For this exercise I calculated the densities of states near the Fermi level of 12 crystals of four elements with PBEsol, running the unnamed code, and collected the results in the table below. Before these calculations, I relaxed the crystal structures with a different method, PBE. The mean atomic mass in the table is not a result of the calculations. It follows from the formula alone. Keep in mind that these calculations say nothing about whether each crystal can actually be made. Some are known only on paper.

```
crystal     structure  DOS within 0.2 eV of the Fermi level (states/eV per atom)  mean atomic mass (u)
MnNiPd2O4        C2/m                                                       0.51                 48.81
CaLaRu2O6       Fm-3m                                                       0.61                 47.71
TiNi2WSi4        P2/m                                                       0.46                 57.68
BaLaRu2O6       Fm-3m                                                       0.64                 57.44
BaCu2GeO4       P-3m1                                                       0.66                 50.13
CoNiPd2O4        C2/m                                                       0.48                 49.31
Li4CuAgBi2        R3m                                                       0.06                 77.14
Cu2GeSnO4       P-3m1                                                       0.34                 47.80
CdCu2GeO4       P-3m1                                                       0.51                 47.02
MgNiPd2O4        C2/m                                                       0.33                 44.98
Cu2GePbO4       P-3m1                                                       0.38                 58.86
NaLaRu2O6       Fm-3m                                                       0.62                 46.00
```

Density of states near the Fermi level does not follow mean atomic mass here in any way I can make out. Averaged over the 3 crystals that contain ruthenium, the density of states near the Fermi level is 0.62 states/eV per atom, against 0.41 states/eV per atom for the rest.